I used VASP 6.6.1 with PBEsol to calculate the mean nearest-neighbour distance, shear modulus, elastic constant C12 and Debye temperature of 9 crystals of two elements, and the table lists the results.

```
crystal,structure,mean nearest-neighbour distance (Å),shear modulus (GPa),C12 (GPa),elastic Debye temperature (K)
SrCl2,fluorite,2.9950,14.94,20.88,239.32
BaRh2,cubic Laves,2.9018,33.38,96.05,230.71
ScAu4,I4/m,2.8679,50.50,130.78,229.98
Al3Cd,P-6m2,2.8460,24.22,60.44,296.80
PtTe2,Pa-3,2.7130,29.73,87.66,196.74
NbAs,NiAs type,2.6286,99.55,114.62,448.87
TaFe2,cubic Laves,2.5058,110.39,139.91,416.63
Pt2Si,I4/mmm,2.4632,68.69,218.36,287.85
Si5C,I-4m2,2.1602,69.25,63.44,674.57
```

At 2.9950 Å, the mean nearest-neighbour distance of SrCl2 is the largest in the set. The smallest mean nearest-neighbour distance belongs to Si5C, with 2.1602 Å. The table shows a general trend of smaller mean nearest-neighbour distances in crystals with higher shear moduli. BaRh2 does not fit this tendency: its shear modulus is higher than that of Al3Cd (33.38 GPa against 24.22 GPa), yet its mean nearest-neighbour distance is larger (2.9018 Å against 2.8460 Å).